## Computed band gaps of crystals with the rock-salt structure

This table gives computed band gaps for 6 crystals with the rock-salt structure. The calculations used PW91 as implemented in PySCF 2.15.1. Before computing these properties, we relaxed each structure with r2SCAN. We list the mean atomic mass for reference. It derives from the formula, not from the calculations.

```
crystal  mean atomic mass (u)  band gap (eV)
BaTe                    132.5            1.5
YbSe                    126.0            0.0
BaSe                    108.2            2.0
BaS                      84.7            2.3
BaO                      76.7            2.0
LiCl                     21.2            6.4
```

The band gap reaches its maximum of 6.4 eV for LiCl. Its minimum, 0.0 eV, belongs to YbSe. In most cases, the crystals with a larger band gap have a lower mean atomic mass. An exception appears for BaTe and YbSe. Their band gaps are 1.5 eV and 0.0 eV, so the band gap of BaTe is larger. Their mean atomic masses are 132.5 u and 126.0 u, so the mean atomic mass of BaTe is higher. The band gap varies without a steady direction in BaO 2.0 eV, BaS 2.3 eV, BaSe 2.0 eV, BaTe 1.5 eV, where one element goes down its group. The band gaps here come from PW91. Such values are usually smaller than measured ones.